In the table that follows, 12 point defects in crystals that contain nitrogen are listed together with their maximum atomic spin moment and maximum gap near the Fermi level, as calculated with HSE03 in VASP 6.6.1. The geometries had been obtained in advance by relaxation with r2SCAN.

| crystal | crystal structure | defect | max. spin moment of an atom (μB) | max. gap near the Fermi level (eV) |
|---|---|---|---|---|
| Ba2ZnAsN | P2_1/m | Al-doped, cell of 40 atoms | 0.02 | 0.9 |
| AlGaB4N6 | Pm | Si-doped, cell of 24 atoms | 0.07 | 1.4 |
| Si3N4 | I-43d | B-doped, cell of 28 atoms | 0.09 | 4.6 |
| Mg2AlIN2 | I-4m2 | N vacancy, cell of 29 atoms | 0.10 | 1.0 |
| Sc2InN3 | P-3m1 | In vacancy, cell of 47 atoms | 0.12 | 1.7 |
| YN | P6_3/mmc | Si-doped, cell of 48 atoms | 0.21 | 0.8 |
| Hf3N4 | I-43d | N interstitial, cell of 29 atoms | 0.27 | 1.4 |
| Sc2GaIn2N5 | Cm | C-doped, cell of 30 atoms | 0.28 | 1.6 |
| Al5InN6 | Cm | Al vacancy (site 1 of 5), cell of 35 atoms | 0.49 | 1.8 |
| AlIn2N3 | Cm | In vacancy (site 3 of 4), cell of 35 atoms | 0.50 | 0.4 |
| SiGe5N8 | Pm | Ge vacancy (site 3 of 5), cell of 27 atoms | 0.62 | 1.2 |
| LiSi2N3 | Cmc2_1 | Si vacancy, cell of 35 atoms | 1.10 | 4.1 |

When the entries are compared, no systematic connection is found between the maximum atomic spin moment and the maximum gap near the Fermi level. When the 3 crystals that contain silicon are taken separately, their maximum gaps near the Fermi level average 3.3 eV. The other crystals average 1.2 eV.